The table below lists the volume per atom, density and formation energy of 12 crystals that contain silicon, calculated with r2SCAN in the unnamed code.

| crystal | structure | volume per atom (Å³) | density (g/cm³) | formation energy (eV/atom) |
|---|---|---|---|---|
| Zr4SiC3 | P6_3/mmc | 14.682 | 6.065 | -1.00 |
| ZrSiO4 | P4/mmm | 9.495 | 5.343 | -2.47 |
| HgSiSnO | R3m | 23.086 | 6.534 | -0.16 |
| TiTa2NbSi8 | C222 | 14.376 | 7.002 | -0.48 |
| Ga6Si2B | P-62m | 15.855 | 5.648 | 0.44 |
| GaCuSiO4 | Cc | 11.256 | 4.749 | -1.95 |
| Au2HgSiSe4 | I-42m | 25.501 | 7.639 | -0.16 |
| Ta2Si3Ge | P4mm | 14.891 | 9.642 | -0.30 |
| ZrHf3Si8 | Cm | 16.328 | 7.215 | -0.59 |
| Si3Ge3Sn2 | P3m1 | 24.616 | 4.550 | 0.12 |
| PtIr7SiGe7 | Cm | 15.509 | 13.899 | -0.41 |
| Si4Ge3C | P3m1 | 18.431 | 3.854 | 0.28 |

There is a broad tendency for a higher formation energy to go with a larger volume per atom. The tendency does not hold for Ga6Si2B and Au2HgSiSe4. The formation energy is 0.44 eV/atom for Ga6Si2B and -0.16 eV/atom for Au2HgSiSe4, while the volume per atom is 15.855 Å³ and 25.501 Å³ respectively, so the volume per atom of Ga6Si2B is smaller.